# A table of electron mean free path at 300 K, c-axis phonon-limited resistivity at 300 K and density for crystals of space group I4/mmm that contain nitrogen

For 8 crystals of space group I4/mmm that contain nitrogen, the electron mean free path at 300 K, c-axis phonon-limited resistivity at 300 K and density were calculated with r2SCAN using the unnamed code, and the results are given below.

| crystal | electron mean free path at 300 K (nm) | c-axis phonon-limited resistivity at 300 K (μΩ cm) | density (g/cm³) |
|---|---|---|---|
| ZrHf3N4 | 4 | 18.93 | 12.107 |
| Zr4CN2 | 3 | 40.10 | 6.762 |
| Hf3C2N | 12 | 12.86 | 13.014 |
| Hf4CN2 | 3 | 34.23 | 13.191 |
| Ti4CN2 | 3 | 41.64 | 4.995 |
| Ti4CN3 | 6 | 35.74 | 5.288 |
| Zr4CN3 | 7 | 25.55 | 7.060 |
| Zr3C2N | 10 | 15.46 | 6.773 |

Crystals with a higher density mostly have a lower c-axis phonon-limited resistivity at 300 K. The tendency does not hold for Hf4CN2 and Zr3C2N. Although the density of Hf4CN2 is higher (13.191 g/cm³ against 6.773 g/cm³), its c-axis phonon-limited resistivity at 300 K is higher (34.23 μΩ cm against 15.46 μΩ cm).